The table listed the minimum direct gap, lattice parameter a and refractive index of 6 crystals with the spinel structure, calculated with PBEsol in the unnamed code.

```
crystal  minimum direct gap (eV)   a (Å)  long-wavelength refractive index
Na2WO4                     4.979  9.1095                               1.7
Na2MoO4                    4.468  9.0865                               1.7
MgAl2O4                    5.218  8.1060                               1.8
ZnGa2O4                    2.695  8.3396                               2.1
CaIn2O4                    2.082  9.2670                               2.0
Ga2CdO4                    1.825  8.6181                               2.1
```

The table showed a tendency for crystals of higher refractive index to have a smaller minimum direct gap. Not every crystal followed this tendency. MgAl2O4, with a refractive index of 1.8, had a higher refractive index than Na2MoO4 (1.7), yet its minimum direct gap of 5.218 eV was larger than the 4.468 eV of Na2MoO4. No crystal in the table exceeded MgAl2O4 in minimum direct gap, which came to 5.218 eV, and none fell below Ga2CdO4, at 1.825 eV.